A computational survey of elastic constant C13, bulk modulus and volume per atom in crystals that contain arsenic

Using SevenNet-0 within SevenNet 0.13.0, we calculated the elastic constant C13, bulk modulus and volume per atom of 12 crystals that contain arsenic. The results are collected in the table. The mean atomic mass listed in the table is derived from the composition rather than from the calculations.

```
crystal	structure	mean atomic mass (u)	C13 (GPa)	bulk modulus (GPa)	volume per atom (Å³)
Cd2AsBr	P3m1	95	4.1	14.3	33.4
Ca4As2S	P3m1	49	20.6	29.6	36.7
GaIn6As7	R3m	92	28.5	42.5	28.8
Ga5InAs6	R3	76	33.2	54.1	24.7
TiGaInAs3	P3m1	76	33.5	46.5	25.6
AlIn6As7	I-4m2	89	33.5	44.3	28.7
Al2Ga5SbAs6	R3m	70	35.2	55.1	24.6
Al4Sb3As	R3m	69	36.9	52.4	28.5
In6AsP5	P-4m2	77	39.1	56.0	26.9
Ga2AsP	P-4m2	61	53.3	68.1	22.1
In3AsO6	R3	52	62.3	98.0	13.3
MgAs2O6	P-42_1m	30	109.1	143.8	10.2
```

In general, the bulk modulus is higher where the elastic constant C13 is higher, although the relation is not strict. A counterexample is given by TiGaInAs3 and Ga5InAs6. With an elastic constant C13 of 33.5 GPa, TiGaInAs3 exceeds Ga5InAs6 (33.2 GPa) in this respect, but its bulk modulus, 46.5 GPa, is lower than the 54.1 GPa found for Ga5InAs6. Of all entries, MgAs2O6 shows the highest bulk modulus, 143.8 GPa, whereas the bulk modulus of Cd2AsBr, 14.3 GPa, is the lowest.